Calculated outward shift of the neighbours, defect formation energy, density of states near the Fermi level and maximum shift of a host atom for point defects in crystals that contain lanthanum

Each row holds one of 13 point defects in crystals that contain lanthanum, with its outward shift of the neighbours, defect formation energy, density of states near the Fermi level and maximum shift of a host atom as calculated by PBEsol in Quantum ESPRESSO.

| crystal | crystal structure | defect | mean outward shift of neighbours (Å) | defect formation energy (eV) | DOS within 0.4 eV of the Fermi level (states/eV per atom) | max. shift of a host atom (Å) |
|---|---|---|---|---|---|---|
| LaIrSi3 | I4mm | Si vacancy (4-fold site), cell of 24 atoms | 0.030 | 2.5 | 0.36 | 0.067 |
| LaYB4C4 | P4/m | Y vacancy, cell of 39 atoms | 0.023 | 4.0 | 0.14 | 0.068 |
| La3InN | Pm-3m | In vacancy, cell of 39 atoms | 0.068 | 3.3 | 0.68 | 0.068 |
| La3InC | Pm-3m | In vacancy, cell of 39 atoms | 0.079 | 2.8 | 0.79 | 0.079 |
| LaMgNi4 | F-43m | Mg-on-Ni antisite, cell of 24 atoms | 0.054 | 0.6 | 0.75 | 0.081 |
| LaRu2Si2 | I4/mmm | Si-on-Ru antisite, cell of 25 atoms | 0.105 | 1.7 | 0.56 | 0.122 |
| LaRh3B2 | P6/mmm | B vacancy, cell of 35 atoms | 0.099 | 1.0 | 0.46 | 0.127 |
| LaZn3Si2 | P6/mmm | Si vacancy, cell of 35 atoms | -0.054 | -0.1 | 0.43 | 0.142 |
| LaYCuO4 | I4mm | La vacancy, cell of 34 atoms | 0.103 | 12.7 | 0.49 | 0.174 |
| LaAl3Au | I4mm | Al-on-Au antisite, cell of 25 atoms | 0.043 | 1.4 | 0.27 | 0.176 |
| LaTlHg2 | Heusler | La-on-Hg antisite, cell of 32 atoms | 0.128 | 0.9 | 0.52 | 0.186 |
| LaCu2Ge2 | I4/mmm | Ge vacancy, cell of 24 atoms | -0.197 | 2.3 | 0.36 | 0.242 |
| LaMnSi | P4/nmm | La-on-Mn antisite, cell of 24 atoms | 0.408 | 2.7 | 0.96 | 0.412 |

A larger outward shift of the neighbours generally goes with a higher density of states near the Fermi level in this table. The La vacancy in LaYCuO4 and the Mg-on-Ni antisite in LaMgNi4 run against this tendency: the La vacancy in LaYCuO4 has the larger outward shift of the neighbours (0.103 Å against 0.054 Å), yet its density of states near the Fermi level is lower (0.49 states/eV per atom against 0.75 states/eV per atom).

The La-on-Hg antisite in LaTlHg2 also breaks the tendency: its outward shift of the neighbours of 0.128 Å is larger than the 0.079 Å of the In vacancy in La3InC, yet its density of states near the Fermi level of 0.52 states/eV per atom is lower than the 0.79 states/eV per atom of the In vacancy in La3InC. The table's largest outward shift of the neighbours belongs to the La-on-Mn antisite in LaMnSi (0.408 Å), its smallest to the Ge vacancy in LaCu2Ge2 (-0.197 Å). All defects are neutral. Their energies assume that atoms are exchanged with the pure elements.